Computed estimated Vickers hardness and longitudinal speed of sound for crystals of two elements

Using PBEsol in GPAW, we calculated the estimated Vickers hardness and longitudinal speed of sound of 7 crystals of two elements, and the results are listed below.

```
crystal    structure  estimated Vickers hardness (GPa)  longitudinal speed of sound (km/s)
SiC         wurtzite                             27.64                               12.09
AlN      zinc blende                             17.73                               10.55
Si11Sn         P-4m2                              8.40                                7.60
Si5Sn         P2_1/m                              7.79                                6.81
Si5Sn          I-4m2                              7.59                                6.78
SiGe           I-4m2                              8.37                                6.32
InN         wurtzite                              8.14                                5.50
```

For longitudinal speed of sound, the extremes are SiC (12.09 km/s), with the highest value, and InN (5.50 km/s), with the lowest value. In most cases, the crystals with a higher estimated Vickers hardness also show a higher longitudinal speed of sound. Counterexample: SiGe, estimated Vickers hardness 8.37 GPa, longitudinal speed of sound 6.32 km/s, against Si5Sn (P2_1/m), estimated Vickers hardness 7.79 GPa, longitudinal speed of sound 6.81 km/s. The estimated Vickers hardness is higher for SiGe, the longitudinal speed of sound lower.